In this table, 17 crystals that contain titanium appear with their bulk modulus, elastic constant C33 and Poisson's ratio. None of the numbers were measured. All were calculated with PBEsol in the unnamed plane-wave code.

| crystal | structure | bulk modulus (GPa) | C33 (GPa) | Poisson's ratio |
|---|---|---|---|---|
| Hf4TiN5 | I4/mmm | 282.05 | 594 | 0.241 |
| TiCo6W | P-6m2 | 277.51 | 538 | 0.278 |
| TiCo6Mo | P-6m2 | 269.18 | 527 | 0.277 |
| ZrTiC2 | P-3m1 | 246.56 | 455 | 0.219 |
| TiPt2Mo5 | P-4m2 | 267.06 | 454 | 0.336 |
| TiSiC2 | R3m | 189.58 | 372 | 0.348 |
| Ti2O3 | R-3c | 233.49 | 333 | 0.330 |
| TiAlWC | P6_3mc | 187.68 | 333 | 0.211 |
| TiAlWC | P-6m2 | 187.39 | 321 | 0.223 |
| TiAlWC | P-3m1 | 172.65 | 320 | 0.213 |
| MgTiO3 | R3c | 170.80 | 265 | 0.289 |
| Ti3Al2Mo3 | R32 | 170.86 | 265 | 0.342 |
| Zr2TiSi2 | P4/mbm | 146.72 | 218 | 0.225 |
| ZrTiCu | P4/nmm | 120.96 | 212 | 0.343 |
| Ti2GaPt2Sb | I-42d | 153.30 | 209 | 0.330 |
| Ti4Al3CoCu8 | P4/mmm | 144.08 | 177 | 0.325 |
| Sr2Ti2O5 | P4/mmm | 142.44 | 171 | 0.262 |

Of all entries, TiSiC2 has the highest Poisson's ratio (0.348) and TiAlWC (P6_3mc) the lowest (0.211). No clear connection between elastic constant C33 and Poisson's ratio can be seen in these data. Averaged over the 4 crystals that contain tungsten, the Poisson's ratio is 0.231, against 0.297 for the rest.